# Mean nearest-neighbour distance, density and minimum direct gap of crystals with the antifluorite structure

The mean nearest-neighbour distance, density and minimum direct gap below were calculated for 8 crystals with the antifluorite structure with WC, using Quantum ESPRESSO.

```
crystal,mean nearest-neighbour distance (Å),density (g/cm³),minimum direct gap (eV)
Li2O,1.9876,2.1,5.3
Li2S,2.4573,1.7,4.1
Li2Se,2.5754,2.9,3.3
Li2Te,2.7987,3.5,3.1
Rb2O,2.8990,4.1,2.2
Rb2S,3.3298,3.0,2.5
Rb2Se,3.4434,3.3,2.3
Rb2Te,3.6562,3.3,2.2
```

The mean nearest-neighbour distance ranges from 1.9876 Å for Li2O to 3.6562 Å for Rb2Te. A larger minimum direct gap tends to go with a smaller mean nearest-neighbour distance. Not all crystals follow this. Rb2Se has a larger minimum direct gap than Rb2O (2.3 eV against 2.2 eV) but a larger mean nearest-neighbour distance (3.4434 Å against 2.8990 Å). With one element replaced by the next in its group, the mean nearest-neighbour distance goes up each time: Li2O 1.9876 Å, Li2S 2.4573 Å, Li2Se 2.5754 Å, Li2Te 2.7987 Å.